Listed below are 7 hydrogen interstitials in crystals that contain antimony with their defect formation energy and maximum shift of a host atom. All values were computed with MACE-MPA-0+D3(BJ) using MACE.

```
crystal	crystal structure	defect	defect formation energy (eV)	max. shift of a host atom (Å)
Al2GaInSb4	Pmm2	H interstitial, cell of 33 atoms	0.891	0.5
Al5InSb6	C222	H interstitial, cell of 25 atoms	0.828	0.6
BiSbTe2Se	R3m	H interstitial, cell of 31 atoms	0.757	0.3
Al2SbAs	R3m	H interstitial, cell of 29 atoms	0.696	0.4
Sb4Te5Se	Cm	H interstitial, cell of 31 atoms	0.531	0.2
ScSb3Te2Se4	R3m	H interstitial, cell of 31 atoms	0.398	0.2
Sb2SeSI2	Pmn2_1	H interstitial, cell of 25 atoms	0.267	0.3
```

The defect formation energy and the maximum shift of a host atom broadly increase together across the table. An exception is the H interstitial in Sb4Te5Se. With a higher defect formation energy than the H interstitial in Sb2SeSI2 (0.531 eV and 0.267 eV), it has the smaller maximum shift of a host atom (0.2 Å and 0.3 Å). The 4 crystals that contain selenium have a mean defect formation energy of 0.488 eV, against 0.805 eV for the others. The defect formation energy ranges from 0.267 eV for the H interstitial in Sb2SeSI2 to 0.891 eV for the H interstitial in Al2GaInSb4. All defects are taken as neutral, and their energies are for atoms exchanged with the pure elements.